Computed defect formation energy and maximum shift of a host atom for point defects in crystals that contain copper

Below are defect formation energy and maximum shift of a host atom for 11 point defects in crystals that contain copper. All numbers come from our own PBE calculations in the unnamed plane-wave code.

| crystal | crystal structure | defect | defect formation energy (eV) | max. shift of a host atom (Å) |
|---|---|---|---|---|
| Li4CuAgBi2 | R3m | Ag-on-Cu antisite, cell of 32 atoms | -0.27 | 0.11 |
| InCuO2 | R-3m | In vacancy, cell of 27 atoms | 5.09 | 0.27 |
| Cu6SeS5 | P3m1 | Cu vacancy (site 1 of 6), cell of 35 atoms | 0.42 | 0.12 |
| Cr4AlCuS8 | F-43m | Cr vacancy, cell of 27 atoms | 3.06 | 0.18 |
| In3Cu5O4 | P2 | H interstitial, cell of 25 atoms | -0.10 | 0.74 |
| Fe2Ni2CuAu | Pm | Cu-on-Ni antisite (next to 2 Au, 1 Cu, 3 Fe and 6 Ni), cell of 36 atoms | 0.19 | 0.03 |
| CuAg3I4 | P-43m | H interstitial, cell of 33 atoms | 1.36 | 1.23 |
| Al3NiCu2 | P2/m | Cu-on-Ni antisite, cell of 24 atoms | 1.17 | 0.05 |
| CuAu6 | R-3m | Au-on-Cu antisite, cell of 28 atoms | 0.04 | 0.10 |
| ZrCuSi2 | P4/nmm | B interstitial, −1% biaxial strain in the (001) plane, cell of 33 atoms | 0.59 | 0.29 |
| GaInCu2O4 | P-6m2 | O interstitial, cell of 49 atoms | 0.15 | 0.19 |

We find no clear link between the maximum shift of a host atom and the defect formation energy for these crystals. For the defect formation energy, the In vacancy in InCuO2 leads the table with 5.09 eV, and the Ag-on-Cu antisite in Li4CuAgBi2 comes last with -0.27 eV.

Defect energies refer to neutral defects, with atoms exchanged with the pure elements.